**A comparison of surface energy and work function in films with (11-20) faces**

This section looks at 14 films with (11-20) faces. For each of them, the surface energy and work function were calculated with r2SCAN, using VASP.

```
crystal,crystal structure,film,surface energy (J/m²),work function (eV)
Ge5C(11-20),P3m1,5.7 Å,0.6,4.76
GePbC(11-20),P-3m1,5.8 Å,0.8,4.68
BaAlSi(11-20),P-6m2,4.3 Å,0.8,3.03
ThPb(11-20),R-3m,7.0 Å,0.9,3.17
LiMoC2(11-20),R-3m,6.1 Å,1.0,4.60
AlP(11-20),NiAs type,8.9 Å,1.1,5.57
Ag(11-20),R-3m,4.3 Å,1.1,4.29
SrPdP(11-20),P6_3/mmc,8.2 Å,1.1,3.52
Lu(11-20),hcp,6.9 Å,1.2,3.09
Ag3Pd(11-20),P-6m2,8.4 Å,1.2,4.26
Al3Ni2(11-20),P-3m1,6.0 Å,1.9,4.76
NbSi2(11-20),P6_422,6.4 Å,2.1,4.21
NbVCO(11-20),R3m,6.1 Å,2.5,3.61
VMoN2(11-20),P-6m2,8.4 Å,2.7,4.39
```

Looking at the work function, the two ends of the range are AlP(11-20) with 5.57 eV and BaAlSi(11-20) with 3.03 eV. No clear tendency links the surface energy to the work function in these results.